Data set on crystals that contain magnesium: bulk modulus, maximum zone-centre phonon frequency without LO shift and shear modulus

Calculated values of bulk modulus, maximum zone-centre phonon frequency without LO shift and shear modulus are given for 10 crystals that contain magnesium. All calculations were carried out in MACE at the MACE-MPA-0 level.

| crystal | structure | bulk modulus (GPa) | max. phonon at Γ, no LO shift (cm⁻¹) | shear modulus (GPa) |
|---|---|---|---|---|
| MgTiCo6C2 | P4/mmm | 192.83 | 614.03 | 85.57 |
| Lu2MgHfO6 | R3 | 142.65 | 642.83 | 74.12 |
| MgHf2O5 | Cmcm | 133.27 | 682.01 | 63.00 |
| Mg3CO | Cmme | 77.76 | 569.86 | 59.93 |
| MgSnN2 | I-42d | 140.85 | 599.48 | 57.24 |
| Mg2Zn5CdO8 | Cm | 115.91 | 536.29 | 34.79 |
| MgAgBO3 | P6_3/mmc | 114.87 | 1143.47 | 33.04 |
| Mg3CdCu4O8 | Pm | 105.02 | 516.15 | 24.18 |
| MgZn2Se3 | P3m1 | 52.99 | 300.39 | 22.05 |
| MgHgGe2As4 | I-4 | 52.30 | 280.23 | 17.42 |

When the crystals are compared in pairs, the one with the higher shear modulus usually also has the higher bulk modulus. This does not hold for Mg3CO compared with Mg2Zn5CdO8. With a higher shear modulus, 59.93 GPa versus 34.79 GPa, Mg3CO nonetheless has a lower bulk modulus, 77.76 GPa versus 115.91 GPa. Of the crystals listed, MgTiCo6C2 has the highest shear modulus, 85.57 GPa, and MgHgGe2As4 has the lowest shear modulus, 17.42 GPa.